Below are the volume per atom and formation energy of 12 crystals that contain titanium. All values come from calculations with rVV10 in the unnamed plane-wave code.

| crystal | structure | volume per atom (Å³) | formation energy (eV/atom) |
|---|---|---|---|
| ZrTiSe4 | C2/m | 24.30 | -1.1801 |
| Ba3Ti2SnO9 | Cmm2 | 13.81 | -3.0296 |
| TiCoTe4 | P2/m | 26.22 | -0.3216 |
| Ba2TiSnO6 | P4/mmm | 13.90 | -2.8591 |
| Ti3WSe5S3 | P3m1 | 21.25 | -0.9460 |
| TiW3O8 | P2/m | 11.32 | -2.3149 |
| Zr2TiWTe8 | C2/m | 28.94 | -0.5024 |
| TiPdTe4 | P2/m | 27.75 | -0.3971 |
| MgTiGe2O5 | P3m1 | 14.36 | -1.9748 |
| TiMo3Te4S4 | P3m1 | 22.40 | -0.5654 |
| ZrTiS4 | C2/m | 21.37 | -1.5531 |
| TiAlI6 | R3 | 35.78 | -1.0607 |

No crystal in the table has a volume per atom above that of TiAlI6, which is 35.78 Å³, and none has one below that of TiW3O8, which is 11.32 Å³. As a tendency, a larger volume per atom goes with a higher formation energy. A few crystals may depart from it. Compare TiAlI6 with TiCoTe4: the volume per atom is larger for TiAlI6 (35.78 Å³) than for TiCoTe4 (26.22 Å³), while the formation energy of TiAlI6 (-1.0607 eV/atom) is lower than that of TiCoTe4 (-0.3216 eV/atom). This is an exception to the tendency. A mean volume per atom of 13.35 Å³ is found for the 4 crystals that contain oxygen, against 26.00 Å³ for the remaining ones.